For 13 crystals that contain tellurium I computed the minimum direct gaps using PBE0 as implemented in VASP. The values are collected below. The geometries come from an earlier relaxation with PBEsol. Unlike the other columns, the mean atomic mass needs no calculation, since the formula fixes it.

\begin{tabular}{lrr}
\hline
crystal & mean atomic mass (u) & minimum direct gap (eV) \\
\hline
Li2Te (antifluorite) & 47 & 4.7 \\
Na4TeO5 (P-1) & 30 & 4.7 \\
MgTe (wurtzite) & 76 & 4.0 \\
Na2Te (antifluorite) & 58 & 3.5 \\
ZnCdTeSe (P3m1) & 96 & 2.3 \\
Zn6Te3Se2S (P3m1) & 80 & 2.2 \\
Ba4GeTe4Se (R3m) & 121 & 2.0 \\
Cd2TeSe (R3m) & 108 & 1.7 \\
Pb2TeSe (R-3m) & 155 & 1.4 \\
Ge2TeSe (R3m) & 88 & 1.1 \\
HgCdTe2 (R3m) & 142 & 1.0 \\
Zn3HgTe2SeS (P3m1) & 95 & 0.9 \\
CdHgTeS (P3m1) & 118 & 0.6 \\
\hline
\end{tabular}

Where the mean atomic mass is higher, the minimum direct gap tends to be smaller, with some exceptions. Ba4GeTe4Se does not fit this: its mean atomic mass is higher than that of Zn3HgTe2SeS (121 u against 95 u), yet its minimum direct gap is larger (2.0 eV against 0.9 eV). I get a mean minimum direct gap of 0.8 eV for the 3 crystals that contain mercury and 2.8 eV for the remaining ones.